Calculated maximum atomic spin moment and gap between filled and empty levels of point defects in crystals that contain oxygen

We calculated the maximum atomic spin moment and gap between filled and empty levels of 9 point defects in crystals that contain oxygen with PBE, using VASP 6.6.1, and the results are listed below. All structures used here were first relaxed with PBEsol.

```
crystal,crystal structure,defect,max. spin moment of an atom (μB),gap between filled and empty levels (eV)
HfO2,rutile,6.25% N,0.5,0.794
HfTiO4,P2_1,"Hf vacancy, cell of 23 atoms",0.7,0.000
Ta2O5,Cmmm,"5% N, +0.8% biaxial strain in the (001) plane",0.5,1.050
Ba2ScCuO4,P4/mmm,"Sc interstitial, cell of 33 atoms",0.4,0.830
Hf3TiO8,P-43m,"Hf vacancy, cell of 23 atoms",0.0,0.000
NaLiTaNbO6,R3,"Nb-on-Na antisite, cell of 40 atoms",1.1,0.177
WO3,ReO3 type,"W vacancy, cell of 31 atoms",0.7,0.000
Li2AlGaO4,C2/m,"Zn-doped, cell of 32 atoms",0.1,0.000
Na3BiO4,Cmmm,"25% N, −0.8% biaxial strain in the (001) plane",0.5,0.256
```

In this table there is no clear relation between gap between filled and empty levels and maximum atomic spin moment.